### Computed band gap and effective electron mass for a set of crystals of space group Cm

The table lists the band gap and effective electron mass of 10 crystals of space group Cm, calculated with vdW-DF-C09 in SIESTA 5.4.2.

```
crystal,band gap (eV),electron mass (mₑ)
BaMnAsCl,0.5,1.0
LaTa2AlO8,3.1,0.9
GaB3PN3,1.1,0.6
YAl3P4,1.5,0.6
AlB3PN3,1.0,0.6
YAl3PN3,1.2,0.3
Al2GaInO6,2.3,0.3
Mg4Zn2Te3S3,1.2,0.2
YGa5N6,1.5,0.2
MgZnCd2Te4,1.1,0.1
```

Within this set, the effective electron mass does not follow the band gap in any recognizable way. The largest effective electron mass in the table belongs to BaMnAsCl (1.0 mₑ), the smallest to MgZnCd2Te4 (0.1 mₑ).

Calculations of this kind do not show whether all of these crystals can be made. Some exist only on paper.